## Table of maximum atomic spin moment and degree of spin polarisation near the Fermi level for crystals of four elements

The table below lists the maximum atomic spin moment and degree of spin polarisation near the Fermi level of 10 crystals of four elements, calculated with PBEsol in CP2K 2026.2. These calculations start from structures relaxed with r2SCAN. Note on the columns: the mean atomic mass is obtained from the formula, not from the calculations.

```
crystal      structure  max. spin moment of an atom (μB)  mean atomic mass (u)  degree of spin polarisation (%)
MnFeNi3Pd3        Pmmm                             4.071                  75.8                            43.54
SrMnInO4          I4mm                             3.421                  45.9                            14.43
Cr2TlBiO6         Pmm2                             2.211                  61.3                           100.00
Ba2AlOsO6        Fm-3m                             1.875                  58.8                            29.18
Ba2HfRuO6        Fm-3m                             1.422                  65.0                            95.61
CoNi2Ir3Si3       P3m1                             1.087                  93.0                            15.98
Al4CoCu2Pt        Cmmm                             0.697                  61.1                            17.28
La2AlRuO6       P4/mmm                             0.597                  50.2                             7.88
TiAl3Co3W         R-3m                             0.566                  61.2                             4.35
Al4CoPtRu2        Cmmm                             0.329                  70.5                             8.11
```

In general, the larger the maximum atomic spin moment, the higher the degree of spin polarisation near the Fermi level, although the trend is not strict. Compare SrMnInO4 and Ba2HfRuO6: the maximum atomic spin moment is 3.421 μB for SrMnInO4 and 1.422 μB for Ba2HfRuO6, so SrMnInO4 has the larger maximum atomic spin moment. Its degree of spin polarisation near the Fermi level, however, is lower: 14.43 % against 95.61 %. Another counterexample follows from the values for MnFeNi3Pd3 and Cr2TlBiO6. The maximum atomic spin moment is 4.071 μB for MnFeNi3Pd3 and 2.211 μB for Cr2TlBiO6, and the degree of spin polarisation near the Fermi level is 43.54 % for MnFeNi3Pd3 and 100.00 % for Cr2TlBiO6, so MnFeNi3Pd3 has the larger maximum atomic spin moment but its degree of spin polarisation near the Fermi level is lower. The 5 crystals that contain aluminium have a mean degree of spin polarisation near the Fermi level of 13.36 %. The others have a mean of 53.91 %. The highest degree of spin polarisation near the Fermi level in the table belongs to Cr2TlBiO6, with 100.00 %. The lowest belongs to TiAl3Co3W, with 4.35 %.